Crystals that contain oxygen: band gaps

Using SIESTA at the PBE level, we obtained the band gaps of 14 crystals that contain oxygen, as listed below. Each structure had been relaxed with PBEsol before the present calculations. Unlike the other columns, the mean atomic mass is obtained from the formula rather than from the calculations.

| crystal | structure | band gap (eV) | mean atomic mass (u) |
|---|---|---|---|
| La2AlCoO6 | P4/mmm | 0.000 | 46 |
| V2GaAgO6 | P4/mmm | 0.000 | 38 |
| VCr2O6 | P4_2/mnm | 0.000 | 28 |
| La2O3 | P-3m1 | 3.866 | 65 |
| TaNbO5 | Pmn2_1 | 2.017 | 51 |
| BaSrTi2O6 | I4mm | 1.835 | 42 |
| Hf2SiSnO8 | P-1 | 2.939 | 53 |
| Sr2ZrHfO6 | P4/mbm | 3.877 | 54 |
| AgAuO2 | P-3m1 | 0.000 | 84 |
| Ba2SnPbO6 | P4/mmm | 0.000 | 70 |
| Sr2MnO4 | I4/mmm | 0.612 | 42 |
| AlFeBi2O6 | Fm-3m | 0.000 | 60 |
| Ba2TiPbO6 | Amm2 | 0.589 | 63 |
| HfTiPb2O6 | P4mm | 2.449 | 74 |

The 3 crystals that contain hafnium have a mean band gap of 3.088 eV, compared with 0.811 eV for the rest. No clear relation between mean atomic mass and band gap is apparent in this table.